For 7 crystals of space group P4/mmm, we calculated the longitudinal speed of sound, elastic constant C12 and Poisson's ratio with PBE as implemented in VASP. The calculations do not provide the mean atomic mass. It is obtained from the formula of each crystal.

\begin{tabular}{lrrrr}
\hline
crystal & longitudinal speed of sound (km/s) & C12 (GPa) & mean atomic mass (u) & Poisson's ratio \\
\hline
RbKBr2 & 2.645 & 4.17 & 71 & 0.3068 \\
CsRbBr2 & 2.348 & 4.71 & 95 & 0.2867 \\
NaLaSbI & 3.452 & 36.39 & 103 & 0.2666 \\
Na2BrCl & 3.810 & 0.60 & 40 & 0.2532 \\
Sr2GaSbO6 & 6.631 & 81.34 & 46 & 0.2370 \\
SnPbTe2 & 3.240 & 41.87 & 145 & 0.2321 \\
MnIr & 5.732 & 63.83 & 124 & 0.2237 \\
\hline
\end{tabular}

A higher Poisson's ratio generally goes with a lower elastic constant C12, although not in every case. A departure from this pattern appears for CsRbBr2 and Na2BrCl. The Poisson's ratio is higher for CsRbBr2 (0.2867) than for Na2BrCl (0.2532), yet the elastic constant C12 is higher for CsRbBr2 (4.71 GPa) than for Na2BrCl (0.60 GPa). Sr2GaSbO6 shows the highest elastic constant C12, 81.34 GPa. At the other end, Na2BrCl has the lowest elastic constant C12, 0.60 GPa. Separating the 3 crystals that contain bromine from the rest gives mean elastic constant C12 values of 3.16 GPa and 55.86 GPa, respectively.